Calculated maximum zone-centre phonon frequency without LO shift and elastic constant C11 of crystals that contain gallium

Calculated values of maximum zone-centre phonon frequency without LO shift and elastic constant C11 for 8 crystals that contain gallium follow. Method: PET-MAD-S 1.6. Program: UPET.

\begin{tabular}{lrrr}
\hline
crystal & structure & max. phonon at Γ, no LO shift (cm⁻¹) & C11 (GPa) \\
\hline
Ga2Mo & P6\_3/mmc & 366.3 & 183.27 \\
ScGa6InN8 & P-42m & 703.9 & 242.55 \\
Al3GaPd4 & R3 & 320.4 & 222.37 \\
GaCuAu2 & Heusler & 138.9 & 120.25 \\
GaNi & CsCl type & 213.4 & 156.41 \\
YGa2InN4 & P3m1 & 681.4 & 228.82 \\
Zn2Ga5Ge & P3m1 & 249.1 & 79.52 \\
Mg4GaSb & R-3m & 267.0 & 89.47 \\
\hline
\end{tabular}

Crystals with a higher maximum zone-centre phonon frequency without LO shift mostly have a higher elastic constant C11. The tendency fails for Zn2Ga5Ge compared with GaCuAu2: maximum zone-centre phonon frequency without LO shift 249.1 cm⁻¹ against 138.9 cm⁻¹, yet elastic constant C11 79.52 GPa against 120.25 GPa, so its elastic constant C11 is lower despite its higher maximum zone-centre phonon frequency without LO shift.